## Table of mean nearest-neighbour distance, surface energy and work function for films with (11-20) faces

Calculations with PBEsol in VASP 6.6.1 gave mean nearest-neighbour distance, surface energy and work function for 9 films with (11-20) faces. The table collects the results.

```
crystal	crystal structure	film	mean nearest-neighbour distance (Å)	surface energy (J/m²)	work function (eV)
Bi(11-20)	R-3m	4.5 Å	3.0273	0.33	4.0
Sb(11-20)	R-3m	15.1 Å	2.8613	0.46	4.4
InNi2AuBi(11-20)	P3m1	4.4 Å	2.5764	1.05	4.5
TaSnS2(11-20)	P6_3/mmc	8.2 Å	2.5010	1.26	4.1
CoNiSbI(11-20)	P3m1	3.9 Å	2.4818	0.42	4.3
CoPd(11-20)	WC type	9.3 Å	2.4348	2.09	4.6
ZrBeSi(11-20)	P6_3/mmc	7.4 Å	2.3546	2.54	4.6
TaNbCN(11-20)	R3m	9.4 Å	2.1006	2.96	4.0
B2PN(11-20)	R3m	4.4 Å	1.6099	1.12	5.5
```

The surface energy and the mean nearest-neighbour distance tend to move in opposite directions in this table. The tendency fails for InNi2AuBi(11-20) and CoNiSbI(11-20). The surface energy is 1.05 J/m² for InNi2AuBi(11-20) and 0.42 J/m² for CoNiSbI(11-20). The mean nearest-neighbour distance is 2.5764 Å for InNi2AuBi(11-20) and 2.4818 Å for CoNiSbI(11-20), so that of InNi2AuBi(11-20) is larger. The mean nearest-neighbour distance ranges from 1.6099 Å for B2PN(11-20) to 3.0273 Å for Bi(11-20).